## Results: Poisson's ratio and bulk modulus for crystals that contain sulfur

This table holds the Poisson's ratio and bulk modulus of 8 crystals that contain sulfur, calculated with PBEsol+D3 in SIESTA. Mean atomic mass is taken from the formula and is not an output of the runs.

\begin{tabular}{lrrr}
\hline
crystal & Poisson's ratio & mean atomic mass (u) & bulk modulus (GPa) \\
\hline
AlAgS2 (I-42d) & 0.39 & 50 & 79.64 \\
CdCu2SiSe2S2 (Fmm2) & 0.37 & 61 & 83.07 \\
Zn4SO3 (P-43m) & 0.37 & 43 & 136.48 \\
Zn4S3O (P-43m) & 0.35 & 47 & 105.27 \\
Zn3Te2S (I-4m2) & 0.35 & 81 & 73.11 \\
Ca6Si2SO (C2/m) & 0.30 & 34 & 53.13 \\
Li2S (P6\_3/mmc) & 0.25 & 15 & 41.43 \\
Li2S (antifluorite) & 0.20 & 15 & 46.71 \\
\hline
\end{tabular}

As a rule in this table, a higher Poisson's ratio goes together with a higher bulk modulus. One pair that does not fit is AlAgS2 (Poisson's ratio 0.39, bulk modulus 79.64 GPa) and Zn4S3O (Poisson's ratio 0.35, bulk modulus 105.27 GPa). The Poisson's ratio of AlAgS2 is higher, and still its bulk modulus is lower. Of all entries, AlAgS2 comes out with the highest Poisson's ratio (0.39). The lowest Poisson's ratio is that of Li2S (antifluorite), at 0.20.